**Ionisation energy, minimum direct gap and electron affinity across films that contain tellurium**

The following table gives ionisation energy, minimum direct gap and electron affinity for 9 films that contain tellurium. The values were obtained from PBE+D3(BJ) calculations performed with VASP. The geometries were not optimised in these runs but taken from relaxations performed with PBEsol.

```
crystal	crystal structure	film	ionisation energy (eV)	minimum direct gap (eV)	electron affinity (eV)
Cd3Te2Se(100)	I-4m2	4.5 Å	5.35	1.79	3.55
ZnCd2Te3(11-20)	P3m1	4.5 Å	5.34	2.12	3.22
ZnTe(10-10)	wurtzite	3.7 Å	5.30	2.20	3.10
ZnCdTe2(110)	I-42d	11.1 Å	5.16	1.56	3.61
InTe(010)	C2/m	4.5 Å	5.09	0.99	4.30
ZnHg2Te2Se(100)	Imm2	8.8 Å	5.00	0.72	4.28
GaCuTeS(11-20)	R3m	6.0 Å	4.89	0.36	4.59
KNaLi2Te2(110)	Pmma	7.0 Å	4.42	1.78	2.64
Be2Cd3TeS4(100)	I-4m2	7.7 Å	4.38	0.71	3.68
```

Minimum direct gap and electron affinity broadly run against each other in this set, with a larger minimum direct gap usually matched by a smaller electron affinity. ZnCd2Te3(11-20) and KNaLi2Te2(110) run against this tendency. The minimum direct gap of ZnCd2Te3(11-20) is larger (2.12 eV against 1.78 eV), yet its electron affinity is larger (3.22 eV against 2.64 eV). The electron affinity ranges from 2.64 eV for KNaLi2Te2(110) to 4.59 eV for GaCuTeS(11-20).